Young's modulus, minimum optical phonon frequency and elastic constant C11 of crystals of space group R3m

Here you will find 14 crystals of space group R3m, each with its Young's modulus, minimum optical phonon frequency and elastic constant C11. None of these values are measured. They come from PET-OMat-S+D3(BJ) calculations run in UPET.

<table>
<tr><th>crystal</th><th>Young's modulus (GPa)</th><th>min. optical phonon at Γ (cm⁻¹)</th><th>C11 (GPa)</th></tr>
<tr><td>MoTeS</td><td>91</td><td>159.1</td><td>189</td></tr>
<tr><td>ScAlIn2N4</td><td>289</td><td>101.6</td><td>364</td></tr>
<tr><td>Zn2NCl</td><td>36</td><td>66.6</td><td>134</td></tr>
<tr><td>BiSbSe3</td><td>49</td><td>47.8</td><td>77</td></tr>
<tr><td>Mg2AsI</td><td>25</td><td>41.4</td><td>59</td></tr>
<tr><td>Al5BiSb4</td><td>69</td><td>30.8</td><td>93</td></tr>
<tr><td>LiAgCl2</td><td>12</td><td>29.9</td><td>30</td></tr>
<tr><td>TaVMo2O11</td><td>82</td><td>28.4</td><td>152</td></tr>
<tr><td>Al4TeSe2S</td><td>44</td><td>22.3</td><td>87</td></tr>
<tr><td>BiSb3S6</td><td>50</td><td>21.3</td><td>80</td></tr>
<tr><td>HgPbTe2</td><td>19</td><td>20.8</td><td>35</td></tr>
<tr><td>Ga4TeSe2S</td><td>46</td><td>20.8</td><td>85</td></tr>
<tr><td>BiSb3Se6</td><td>51</td><td>20.5</td><td>80</td></tr>
<tr><td>Ga4In3Sb7</td><td>54</td><td>19.7</td><td>75</td></tr>
</table>

Across the table, a higher elastic constant C11 tends to go with a higher Young's modulus. Zn2NCl and Ga4In3Sb7 go against this tendency. Zn2NCl has the higher elastic constant C11 of the two (134 GPa against 75 GPa), yet its Young's modulus (36 GPa) is lower than that of Ga4In3Sb7 (54 GPa). Averaging the Young's modulus over the 3 crystals that contain aluminium gives 134 GPa. The same average over the other crystals gives 47 GPa. These results do not establish that every crystal in the set can be made, and some of them exist only on paper.